# Density of states near the Fermi level, maximum atomic spin moment, change in volume per atom and distance to the site's neighbours across point defects in crystals that contain iron

This entry records density of states near the Fermi level, maximum atomic spin moment, change in volume per atom and distance to the site's neighbours for 10 point defects in crystals that contain iron. None of the values are measured: each comes from a PBEsol calculation in VASP 6.6.1.

| crystal | crystal structure | defect | DOS within 0.4 eV of the Fermi level (states/eV per atom) | max. spin moment of an atom (μB) | change in volume (%) | mean distance to neighbours (Å) |
|---|---|---|---|---|---|---|
| FeNi5Pt2 | P4/mmm | 10% Pd | 1.224 | 2.91 | 2.4 | 2.613 |
| Fe3CoNi2 | P4/mmm | 25% Zn | 1.073 | 2.48 | 1.5 | 2.531 |
| Fe2CoNiB4 | Pm | 12.5% Ga | 0.481 | 0.41 | 1.5 | 2.243 |
| Fe2Co3Ni3 | P4mm | 12.5% Ru | 1.003 | 2.77 | 0.8 | 2.487 |
| Fe3C | Pnma | 25% B | 0.972 | 1.99 | 0.8 | 2.029 |
| Fe6CoPt | P4/mmm | Al-doped, cell of 32 atoms | 0.814 | 2.67 | 0.5 | 2.490 |
| FeCoNiPt | Pmmm | 12.5% Cu | 0.828 | 2.88 | 0.3 | 2.587 |
| Fe2P | P-62m | 16.7% Ni | 0.815 | 2.05 | 0.0 | 2.654 |
| FeCo3Pd2 | P3m1 | 16.7% Cu | 1.092 | 2.88 | −0.1 | 2.612 |
| Fe3Pd3Pt2 | P-4m2 | 25% Zn | 0.878 | 2.96 | −0.8 | 2.691 |

- The maximum atomic spin moment is largest for Fe3Pd3Pt2 with 25% Zn (2.96 μB) and smallest for Fe2CoNiB4 with 12.5% Ga (0.41 μB).
- Where the distance to the site's neighbours is larger, the maximum atomic spin moment is mostly larger as well, though not in every case.
- Compare Fe2P with 16.7% Ni and Fe2Co3Ni3 with 12.5% Ru. Although Fe2P with 16.7% Ni has the larger distance to the site's neighbours (2.654 Å, with 2.487 Å for Fe2Co3Ni3 with 12.5% Ru), its maximum atomic spin moment is smaller, at 2.05 μB against 2.77 μB.
- Of the crystals listed, 4 contain platinum. Their mean maximum atomic spin moment is 2.85 μB, whilst the others come to 2.10 μB.